### Calculated defect formation energy and gap between filled and empty levels for point defects in crystals that contain carbon

The 13 point defects in crystals that contain carbon in the table come with their defect formation energy and gap between filled and empty levels. These are PBEsol results from GPAW.

```
crystal    crystal structure                                                     defect  defect formation energy (eV)  gap between filled and empty levels (eV)
TiSiC2                  P3m1                          Ti interstitial, cell of 37 atoms                           1.7                                     0.000
Si4SnC5                  R3m                           H interstitial, cell of 41 atoms                           1.8                                     0.000
Si5PbC6                 P3m1                          Cu interstitial, cell of 37 atoms                           4.4                                     0.000
Ga4C3                   R-3m                  C vacancy (6-fold site), cell of 27 atoms                           0.2                                     0.000
Si2GeSnC4                 Pm  C vacancy (next to 1 Ge, 1 Si and 2 Sn), cell of 31 atoms                           1.0                                     0.000
AlInTeC                  R3m                               In vacancy, cell of 27 atoms                           4.2                                     0.176
Si5SnC6                 P3m1           Si-on-C antisite (site 5 of 6), cell of 48 atoms                           3.7                                     0.182
SiC                   P6_3mc                           C interstitial, cell of 33 atoms                           7.2                                     0.213
Si5Ge2C3                  C2                         C-on-Ge antisite, cell of 30 atoms                           0.1                                     0.442
Si3Sn2C5                 R3m           C-on-Si antisite (site 2 of 3), cell of 30 atoms                           4.6                                     0.675
ZrSiC2                   R3m                         C-on-Si antisite, cell of 28 atoms                           5.0                                     0.816
SiGeSn2C4              P-4m2                        Ge-on-Si antisite, cell of 32 atoms                           1.1                                     1.195
HfSiC2                   R3m                        Si-on-Hf antisite, cell of 28 atoms                           0.0                                     1.221
```

In these crystals, gap between filled and empty levels and defect formation energy do not appear to be related in any clear way. We treat the defects as neutral. Defect energies refer to exchange of atoms with the pure elements.